### Crystals that contain tellurium: effective hole mass and band gap

Calculations with PySCF 2.15.1 at the LDA level furnish the effective hole mass and band gap of the 9 crystals that contain tellurium collected in the following table. The crystal structures had previously been relaxed with rev-vdW-DF2. The mean atomic mass depends only on the formula and is therefore not a calculated quantity.

```
crystal,mean atomic mass (u),hole mass (mₑ),band gap (eV)
GeSnTeSe (Pmc2_1),99.5,0.250,0.48
W2Te3Se (P-6m2),138.2,0.509,0.38
WTeS (Cm),114.5,0.916,0.83
W3Te5S (Cm),135.7,1.077,0.77
W2TeSe3 (P-3m1),122.0,0.938,0.67
Mo4Te7S (Cm),109.1,1.987,0.51
GeBiSbTe4 (R3m),130.5,0.058,0.31
W2TeSe3 (Pmn2_1),122.0,0.895,0.82
GeBiSbTe4 (C2/m),130.5,0.052,0.33
```

The band gap is largest for WTeS, with 0.83 eV, and smallest for GeBiSbTe4 (R3m), with 0.31 eV. In most cases, the crystal with the larger band gap of a given pair is also the one with the larger effective hole mass. The tendency does not hold for WTeS and Mo4Te7S. Although the band gap of WTeS is larger (0.83 eV as against 0.51 eV), its effective hole mass of 0.916 mₑ is smaller than the 1.987 mₑ of Mo4Te7S. Averaged over the 3 crystals that contain germanium, the band gap is 0.37 eV, compared with 0.66 eV for the others.